# Crystals of space group P3_121 that contain oxygen compared by refractive index and volume per atom

The table lists the refractive index and volume per atom of 6 crystals of space group P3_121 that contain oxygen, all calculated with PBEsol in Quantum ESPRESSO.

| crystal | long-wavelength refractive index | volume per atom (Å³) |
|---|---|---|
| SnO2 | 1.982 | 16.451 |
| Ga2O3 | 1.897 | 13.271 |
| GeO2 | 1.785 | 13.629 |
| B2O3 | 1.701 | 9.075 |
| SiO2 | 1.580 | 12.808 |
| Al2O3 | 1.674 | 12.233 |

Where the refractive index is higher, the volume per atom tends to be larger too. The tendency fails for B2O3 against SiO2: the refractive index of B2O3 is higher (1.701 versus 1.580), and still its volume per atom is smaller (9.075 Å³ versus 12.808 Å³).